With r2SCAN in VASP, the maximum shift of a host atom and maximum gap near the Fermi level were calculated for 14 fluorine interstitials. The table collects the results.

| crystal | crystal structure | defect | max. shift of a host atom (Å) | max. gap near the Fermi level (eV) |
|---|---|---|---|---|
| Cu3N | ReO3 type | F interstitial, cell of 33 atoms | 0.031 | 0.26 |
| Si3Sn | Cmcm | F interstitial, cell of 33 atoms | 0.950 | 0.28 |
| RbZn4As3 | P4/mmm | F interstitial, cell of 33 atoms | 0.578 | 0.29 |
| Si7Ge | I-42m | F interstitial, cell of 33 atoms | 0.569 | 0.65 |
| ZnCdHgS3 | P3m1 | F interstitial, cell of 25 atoms | 0.125 | 1.07 |
| Rb4MoS4 | P-43m | F interstitial, cell of 37 atoms | 0.120 | 1.66 |
| Al2InN3 | P3m1 | F interstitial, cell of 37 atoms | 0.139 | 1.87 |
| MgZnO2 | R-3m | F interstitial, cell of 29 atoms | 1.514 | 1.92 |
| TaCu3S4 | P-43m | F interstitial, cell of 33 atoms | 0.126 | 2.05 |
| TeO2 | P4_12_12 | F interstitial, cell of 25 atoms | 1.065 | 2.12 |
| NaLi3S2 | Fd-3m | F interstitial, cell of 25 atoms | 0.398 | 3.66 |
| La2O3 | P-3m1 | F interstitial, cell of 31 atoms | 0.152 | 4.44 |
| B2O3 | P3_121 | F interstitial, cell of 46 atoms | 0.724 | 5.55 |
| AlF3 | ReO3 type | F interstitial, cell of 33 atoms | 0.029 | 8.14 |

Of all entries, the F interstitial in MgZnO2 has the largest maximum shift of a host atom (1.514 Å) and the F interstitial in AlF3 the smallest (0.029 Å). Knowing the maximum gap near the Fermi level of a crystal here says little about its maximum shift of a host atom. The 4 crystals that contain oxygen have a mean maximum shift of a host atom of 0.864 Å. For the others, the mean is 0.306 Å.